This entry collects minimum direct gap, effective hole mass and formation energy of 9 crystals of space group Imm2. We calculated everything with r2SCAN, using the unnamed plane-wave code.

\begin{tabular}{lrrr}
\hline
crystal & minimum direct gap (eV) & hole mass (mₑ) & formation energy (eV/atom) \\
\hline
Cu2GeTeS2 & 0.48 & 0.2 & -0.31 \\
Zn4CdTeSe4 & 1.21 & 0.6 & -0.75 \\
Cd2HgSeS2 & 0.67 & 0.2 & -0.61 \\
SrHf2PbO6 & 4.17 & 1.8 & -3.20 \\
Al2Ga2InAs5 & 1.18 & 0.2 & -0.50 \\
Cd5Hg2Te6Se & 0.55 & 0.1 & -0.48 \\
Hf3Ti3N8 & 1.21 & 0.7 & -1.69 \\
Al2In3P5 & 1.94 & 0.3 & -0.52 \\
Ga5As2P3 & 1.68 & 0.2 & -0.49 \\
\hline
\end{tabular}

Cu2GeTeS2 comes out with the highest formation energy, -0.31 eV/atom. The lowest formation energy belongs to SrHf2PbO6, at -3.20 eV/atom. Roughly speaking, formation energy runs against effective hole mass: a larger effective hole mass mostly goes with a lower formation energy. Not every pair follows it. For Cu2GeTeS2 the effective hole mass is 0.2 mₑ and for Cd5Hg2Te6Se it is 0.1 mₑ, but the formation energy of Cu2GeTeS2 (-0.31 eV/atom) is higher than that of Cd5Hg2Te6Se (-0.48 eV/atom).